Crystals that contain arsenic, calculated bulk modulus, transverse speed of sound and minimum optical phonon frequency

Using UPET 0.3.1 with PET-MAD-S 1.6, we computed the bulk modulus, transverse speed of sound and minimum optical phonon frequency of 13 crystals that contain arsenic. The table gives the values.

| crystal | structure | bulk modulus (GPa) | transverse speed of sound (km/s) | min. optical phonon at Γ (cm⁻¹) |
|---|---|---|---|---|
| B3SbAsP | P3m1 | 135 | 4.68 | 104.0 |
| Al5As2P3 | I-4m2 | 74 | 3.89 | 81.3 |
| Ga2InB3As2P4 | P1 | 96 | 3.77 | 95.5 |
| Ga5AsN4 | I-4m2 | 149 | 3.34 | 70.3 |
| AlGa4As3N2 | R3m | 95 | 3.06 | 50.4 |
| HfTiAsC | P3m1 | 147 | 3.04 | 143.3 |
| Ga2InAsP2 | P3m1 | 68 | 2.85 | 50.0 |
| Y2GaBAs4 | Pm | 73 | 2.81 | 57.0 |
| Al2Ga2InAs5 | Cm | 64 | 2.79 | 58.5 |
| Al4Sb3As | Amm2 | 54 | 2.66 | 46.6 |
| Ga3InAs4 | P-43m | 60 | 2.59 | 66.5 |
| GaIn2Sb2As | Pm | 48 | 2.08 | 35.8 |
| K4ZnAs2 | R-3m | 17 | 1.94 | 41.2 |

As a tendency, a higher bulk modulus went with a higher minimum optical phonon frequency in this table. The trend did not hold for AlGa4As3N2 and Ga3InAs4: AlGa4As3N2 had the higher bulk modulus (95 GPa, against 60 GPa for Ga3InAs4), but its minimum optical phonon frequency, 50.4 cm⁻¹, was lower than that of Ga3InAs4, 66.5 cm⁻¹.

Some of these crystals exist only on paper, and calculations of this kind do not tell whether they can be made.